### Effective electron mass, effective hole mass and lattice parameter a: calculated values for crystals with the rock-salt structure

The table lists the effective electron mass, effective hole mass and lattice parameter a of 6 crystals with the rock-salt structure, calculated with rVV10 in the unnamed code.

| crystal | electron mass (mₑ) | hole mass (mₑ) | a (Å) |
|---|---|---|---|
| CaO | 0.571 | 0.85 | 4.8266 |
| InF | 0.188 | 0.26 | 5.5252 |
| MgO | 0.340 | 0.85 | 4.2524 |
| TlF | 0.275 | 0.47 | 5.5944 |
| CsF | 0.396 | 1.85 | 5.9844 |
| PbS | 0.151 | 0.15 | 6.0301 |

Crystals with a larger effective hole mass tend to have a larger effective electron mass. Compare CsF (effective hole mass 1.85 mₑ, effective electron mass 0.396 mₑ) with CaO (effective hole mass 0.85 mₑ, effective electron mass 0.571 mₑ). The effective hole mass is larger for CsF, but the effective electron mass is smaller, contrary to the tendency. Of the crystals listed, CsF has the largest effective hole mass, 1.85 mₑ, and PbS has the smallest, 0.15 mₑ.